Calculated ionisation energy, band gap and electron affinity for films that contain nitrogen

Using SIESTA and vdW-DF-C09, I worked out the ionisation energy, band gap and electron affinity of 12 films that contain nitrogen. The results are gathered in the table. The atomic positions and cells had been relaxed with PBEsol before I ran these calculations.

```
crystal         crystal structure    film  ionisation energy (eV)  band gap (eV)  electron affinity (eV)
Ba3GaN3(0001)              P6_3/m   8.5 Å                   2.357            0.6                    1.77
NaSnN(11-20)               P6_3mc   5.0 Å                   2.706            0.8                    1.89
Sc4AlN5(100)                 I4/m  13.9 Å                   3.497            0.4                    3.08
Sc3In2N5(110)              I4/mmm   9.1 Å                   4.109            0.8                    3.33
ScAlN2(11-20)                P3m1   8.3 Å                   4.231            2.2                    2.01
MgGeN2(11-20)                P3m1   9.6 Å                   4.662            0.8                    3.87
GaInSbN(11-20)               P3m1   3.9 Å                   4.857            1.4                    3.44
Ga2PN(11-20)                 P3m1   5.3 Å                   5.345            1.1                    4.29
AlB3PN3(010)                   Cm   4.2 Å                   5.360            0.6                    4.74
KCSN(010)                    Pbcm  16.4 Å                   5.764            4.1                    1.67
AlGa5N6(10-10)               P31m   9.5 Å                   5.981            2.1                    3.87
Si3N4(0001)                P6_3/m   5.8 Å                   6.188            2.3                    3.93
```

Si3N4(0001) has the highest ionisation energy here (6.188 eV), while Ba3GaN3(0001) sits at the other end with 2.357 eV. Crystals with a higher ionisation energy mostly turn out to have a larger band gap as well. AlB3PN3(010) and ScAlN2(11-20) break the pattern. With 5.360 eV, AlB3PN3(010) has the higher ionisation energy (against 4.231 eV for ScAlN2(11-20)), while its band gap of 0.6 eV is smaller than the 2.2 eV of ScAlN2(11-20).